We ran PET-MAD-S 1.6 calculations in UPET for 17 films that contain strontium. The table shows the resulting mean nearest-neighbour distance and surface energy.

| crystal | crystal structure | film | mean nearest-neighbour distance (Å) | surface energy (J/m²) |
|---|---|---|---|---|
| BaSrF4(11-20) | R-3m | 6.5 Å | 2.485 | 0.573 |
| SrPd2P2(100) | I4/mmm | 4.2 Å | 2.436 | 0.842 |
| SrHfN2(11-20) | R-3m | 9.9 Å | 2.193 | 1.470 |
| SrSnP(100) | P4/nmm | 6.5 Å | 2.625 | 0.772 |
| Sr2MgB2O6(100) | C2/m | 7.9 Å | 1.652 | 1.049 |
| Sr2IBrCl2(11-20) | R3m | 9.6 Å | 2.937 | 0.243 |
| SrAlGe(11-20) | P-6m2 | 6.5 Å | 2.763 | 0.952 |
| SrLaBi(100) | I4/mmm | 4.9 Å | 3.335 | 0.671 |
| SrPdP(11-20) | P6_3/mmc | 6.1 Å | 2.591 | 1.097 |
| KSr2AsI2(11-20) | P-6m2 | 9.0 Å | 3.183 | 0.416 |
| SrCaMg4(10-10) | P6_3mc | 5.5 Å | 3.209 | 0.620 |
| SrCaGe(100) | Pnma | 8.2 Å | 3.126 | 0.719 |
| SrCuO2(001) | Cmcm | 7.8 Å | 2.017 | 0.987 |
| SrZrO3(001) | Pnma | 8.6 Å | 2.119 | 1.363 |
| SrCo2Ge2(101) | I4/mmm | 11.2 Å | 2.422 | 1.329 |
| SrNi2Ge2(100) | I4/mmm | 4.2 Å | 2.419 | 1.063 |
| SrF2(311) | fluorite | 5.3 Å | 2.308 | 1.084 |

Compare the mean nearest-neighbour distance and surface energy columns. Mostly, where the mean nearest-neighbour distance is larger, the surface energy is lower. The trend is not strict. For SrCo2Ge2(101) the mean nearest-neighbour distance is 2.422 Å, for SrCuO2(001) it is 2.017 Å. So SrCo2Ge2(101) has the larger mean nearest-neighbour distance. But the surface energy of SrCo2Ge2(101) (1.329 J/m²) is higher than that of SrCuO2(001) (0.987 J/m²).